## Table of lattice parameter a and density for crystals of space group Pm-3m that contain nitrogen

The following entries cover 8 crystals of space group Pm-3m that contain nitrogen. Their lattice parameter a and density are calculated values, obtained with RPBE in SIESTA 5.4.2. The column of mean atomic mass is fixed by the formula of each crystal and is not a computed result.

```
crystal,a (Å),density (g/cm³),mean atomic mass (u)
La4As3N,6.088,5.85,99.3
La3InN,5.197,6.45,109.1
Cr3GaN,3.853,6.96,47.9
La4AsN3,5.639,6.23,84.1
La3ScN,5.234,5.51,95.1
La3AlN,5.147,5.58,91.5
ZrTi3N4,4.386,5.72,36.4
Ti3AlN,4.159,4.26,36.9
```

At one end of the range stands La4As3N, with a lattice parameter a of 6.088 Å. At the other stands Cr3GaN, with 3.853 Å. As a rule, though not without exceptions, the crystals whose mean atomic mass is higher also have the larger lattice parameter a. One exception is La3InN: its mean atomic mass of 109.1 u is higher than the 84.1 u of La4AsN3, but its lattice parameter a, 5.197 Å, is smaller than that of La4AsN3, 5.639 Å. Splitting the table gives a mean lattice parameter a of 5.461 Å for the 5 crystals that contain lanthanum and of 4.133 Å for all others.